What you see in the table are the maximum zone-centre phonon frequency without LO shift, volume per atom and bulk modulus of 8 crystals of space group Pmm2, calculated with PBEsol using VASP 6.6.1.

```
crystal        max. phonon at Γ, no LO shift (cm⁻¹)  volume per atom (Å³)  bulk modulus (GPa)
Al2GaBN4                                     963.90                  9.43                 228
AlGaSbN                                      709.88                 18.22                  79
YAgSO                                        385.48                 17.87                  77
CaMgAsCl                                     332.71                 23.58                  42
AlGaIn2Bi2As2                                301.54                 29.83                  48
GaInSbP                                      299.27                 26.84                  58
ZnAg6Sn                                      174.08                 17.06                 107
Ag3Sb                                        155.09                 18.84                  95
```

The bulk modulus and the volume per atom mostly pull in opposite directions here. Where the bulk modulus is higher, the volume per atom is usually smaller. Not every pair fits. For Ag3Sb the bulk modulus is 95 GPa and for YAgSO it is 77 GPa, so Ag3Sb is ahead there. Its volume per atom, however, is larger: 18.84 Å³ for Ag3Sb, 17.87 Å³ for YAgSO. If you scan the volume per atom column, the top value belongs to AlGaIn2Bi2As2 with 29.83 Å³ and the bottom value to Al2GaBN4 with 9.43 Å³.